## Crystals of space group R-3m compared by Fermi velocity, volume per atom and c-axis Drude plasma energy

Below are Fermi velocity, volume per atom and c-axis Drude plasma energy of 8 crystals of space group R-3m, calculated with PBEsol using VASP 6.6.1.

```
crystal,mean Fermi velocity (×10⁵ m/s),volume per atom (Å³),c-axis Drude plasma energy (eV)
IrRu3,6.3,13.543,9.01
GaInAs2,8.0,20.614,7.53
Ag2Sn,11.2,19.465,7.09
Li,7.7,20.070,6.57
FeCo,2.7,10.726,5.62
CoNiCu2,3.0,10.825,4.93
NiAgRu2,3.1,13.457,4.53
Lu,2.8,27.329,3.65
```

Where the c-axis Drude plasma energy is higher, the Fermi velocity is mostly higher as well. IrRu3 breaks the pattern relative to Ag2Sn, with a higher c-axis Drude plasma energy (9.01 eV vs 7.09 eV) but a lower Fermi velocity (6.3 ×10⁵ m/s vs 11.2 ×10⁵ m/s). A further case is FeCo, whose c-axis Drude plasma energy of 5.62 eV is higher than the 4.53 eV of NiAgRu2, even though its Fermi velocity of 2.7 ×10⁵ m/s is lower than the 3.1 ×10⁵ m/s of NiAgRu2. Ag2Sn tops the table in Fermi velocity with 11.2 ×10⁵ m/s, while FeCo sits at the bottom with 2.7 ×10⁵ m/s.